Crystals of space group R3: density, longitudinal speed of sound, Poisson's ratio and Young's modulus

Listed below are 13 crystals of space group R3, each with its density, longitudinal speed of sound, Poisson's ratio and Young's modulus, all calculated with SevenNet-l3i5 as implemented in SevenNet 0.13.0.

```
crystal,density (g/cm³),longitudinal speed of sound (km/s),Poisson's ratio,Young's modulus (GPa)
AlFe3O6,4.8,7.10,0.210,215
ScFeBi2O6,7.6,4.66,0.308,120
HfTiGaCuO6,6.9,5.32,0.390,98
HfZn2SnO6,7.4,5.90,0.313,183
Hf3Si3N8,7.4,5.79,0.308,180
YAlGa2O6,5.4,6.85,0.320,176
Co3IrSi3Ge,9.1,5.14,0.336,159
NaAgBi2O6,7.1,3.38,0.380,43
Si3Pb3N8,7.3,5.14,0.378,105
YTi3O6,4.7,6.97,0.377,125
VAl6GaO12,4.3,9.35,0.288,288
LuGa3O6,7.3,5.94,0.327,176
Ti2Al9NiPt3,6.6,4.70,0.365,84
```

- Within this set, the highest Young's modulus belongs to VAl6GaO12 (288 GPa), while the lowest Young's modulus is found for NaAgBi2O6 (43 GPa).
- In general, the Poisson's ratio decreases as the Young's modulus increases, although the correspondence is not strict.
- LuGa3O6 departs from this trend. Its Young's modulus is higher than that of ScFeBi2O6 (176 GPa against 120 GPa), yet its Poisson's ratio is higher (0.327 against 0.308).
- The comparison of Si3Pb3N8 with Ti2Al9NiPt3 likewise departs from the trend. Here Si3Pb3N8 exhibits the higher Young's modulus (105 GPa versus 84 GPa), yet its Poisson's ratio of 0.378 is higher than the 0.365 found for Ti2Al9NiPt3.